Elastic constant C13, elastic constant C33, elastic constant C12 and minimum optical phonon frequency for crystals that contain cobalt

Each row holds one of 10 crystals that contain cobalt. The columns give the elastic constant C13, elastic constant C33, elastic constant C12 and minimum optical phonon frequency, calculated with PET-OMat-S in UPET 0.3.1.

```json
[
  {"crystal": "CoCuSn4 (P4/mmm)", "C13 (GPa)": 39.51, "C33 (GPa)": 101, "C12 (GPa)": 60.1, "min. optical phonon at Γ (cm⁻¹)": 46},
  {"crystal": "In4CoPd (P4/mmm)", "C13 (GPa)": 65.85, "C33 (GPa)": 95, "C12 (GPa)": 65.8, "min. optical phonon at Γ (cm⁻¹)": 37},
  {"crystal": "V2CoIrSi8 (R3m)", "C13 (GPa)": 88.36, "C33 (GPa)": 292, "C12 (GPa)": 122.8, "min. optical phonon at Γ (cm⁻¹)": 77},
  {"crystal": "Cd3CoAgAu3 (P4mm)", "C13 (GPa)": 88.71, "C33 (GPa)": 119, "C12 (GPa)": 80.8, "min. optical phonon at Γ (cm⁻¹)": 60},
  {"crystal": "Co5AuSn6 (P-3m1)", "C13 (GPa)": 97.38, "C33 (GPa)": 179, "C12 (GPa)": 64.6, "min. optical phonon at Γ (cm⁻¹)": 54},
  {"crystal": "Mn2Fe2Co (I4mm)", "C13 (GPa)": 117.77, "C33 (GPa)": 222, "C12 (GPa)": 122.0, "min. optical phonon at Γ (cm⁻¹)": 162},
  {"crystal": "Al4Co2AgRu (I4/mmm)", "C13 (GPa)": 130.94, "C33 (GPa)": 203, "C12 (GPa)": 88.2, "min. optical phonon at Γ (cm⁻¹)": 114},
  {"crystal": "AlGa4Co5 (P4/mmm)", "C13 (GPa)": 150.31, "C33 (GPa)": 216, "C12 (GPa)": 152.7, "min. optical phonon at Γ (cm⁻¹)": 79},
  {"crystal": "Co2Cu (I4/mmm)", "C13 (GPa)": 151.24, "C33 (GPa)": 206, "C12 (GPa)": 80.4, "min. optical phonon at Γ (cm⁻¹)": 164},
  {"crystal": "Ta3Co3SiGe2 (P-6)", "C13 (GPa)": 170.61, "C33 (GPa)": 275, "C12 (GPa)": 138.8, "min. optical phonon at Γ (cm⁻¹)": 62}
]
```

The elastic constant C13 mostly rises with the minimum optical phonon frequency. Crystals with a higher minimum optical phonon frequency usually show a higher elastic constant C13. Mn2Fe2Co and Ta3Co3SiGe2 form an exception. The minimum optical phonon frequency of Mn2Fe2Co is 162 cm⁻¹, against 62 cm⁻¹ for Ta3Co3SiGe2. The elastic constant C13 of Mn2Fe2Co is 117.77 GPa, which is lower than the 170.61 GPa of Ta3Co3SiGe2. The comparison of V2CoIrSi8 with Co5AuSn6 gives another counterexample. For minimum optical phonon frequency, the values are 77 cm⁻¹ for V2CoIrSi8 and 54 cm⁻¹ for Co5AuSn6, so the minimum optical phonon frequency of V2CoIrSi8 is higher. For elastic constant C13, the values are 88.36 GPa for V2CoIrSi8 and 97.38 GPa for Co5AuSn6, so the elastic constant C13 of V2CoIrSi8 is lower. Co2Cu has the highest minimum optical phonon frequency, with 164 cm⁻¹. In4CoPd has the lowest, with 37 cm⁻¹.